Listed here are 7 crystals that contain cobalt together with their densities of states near the Fermi level. The values were computed with WC+SOC in FLEUR. The structures used were those relaxed previously with PBE, a separate method. Unlike the other columns, the mean atomic mass was not calculated but derived from the formula.

| crystal | structure | DOS within 0.2 eV of the Fermi level (states/eV per atom) | mean atomic mass (u) |
|---|---|---|---|
| CoNi2Si6 | I4/mmm | 0.16 | 38.3 |
| CoNi2Sn6 | I4/mmm | 0.44 | 98.7 |
| TiAl5CoMo | P4/mmm | 0.74 | 42.2 |
| TiAl5CoW | P4/mmm | 0.72 | 53.2 |
| TiNbAl5Co | P4/mmm | 0.67 | 41.8 |
| TiTaAl5Co | P4/mmm | 0.62 | 52.8 |
| CoNi2Ge6 | I4/mmm | 0.41 | 68.0 |

The density of states near the Fermi level ranges from 0.16 states/eV per atom for CoNi2Si6 to 0.74 states/eV per atom for TiAl5CoMo. A plot of the density of states near the Fermi level against the mean atomic mass for these crystals would show no clear trend.